Listed below are 10 crystals that contain strontium together with their volume per atom, density, band gap and formation energy. These quantities were computed with r2SCAN+SOC, and the calculations were run in the unnamed plane-wave code.

```
crystal              volume per atom (Å³)  density (g/cm³)  band gap (eV)  formation energy (eV/atom)
SrRh2 (cubic Laves)                  19.0             8.56          0.000                       -0.28
SrAlGe (P-6m2)                       25.5             4.07          0.000                       -0.56
Sr4Sn2BiSbP4 (I4mm)                  29.3             4.93          0.000                       -0.84
SrWS4 (I4_1/a)                       26.4             4.18          1.448                       -1.17
SrGeF6 (Fm-3m)                       18.6             3.06          7.282                       -3.30
BaNa3Sr2P3 (Amm2)                    26.4             3.32          1.647                       -0.98
SrGa3Pt (I4mm)                       20.4             8.00          0.000                       -0.73
NaSrP (P-62m)                        25.3             3.09          1.777                       -0.99
Sr3BiAs (Pm-3m)                      40.2             4.51          0.000                       -1.07
Ba2Na3SrP3 (Amm2)                    27.4             3.53          1.453                       -0.98
```

The density and the band gap vary largely in opposite directions: a higher density usually coincides with a smaller band gap. One deviation concerns SrWS4 and SrAlGe. The density is higher for SrWS4, at 4.18 g/cm³ against 4.07 g/cm³, but the band gap of SrWS4, 1.448 eV, is larger than that of SrAlGe, 0.000 eV. SrGeF6 and NaSrP have nearly the same density, 3.06 g/cm³ and 3.09 g/cm³, yet their band gaps differ clearly, at 7.282 eV and 1.777 eV.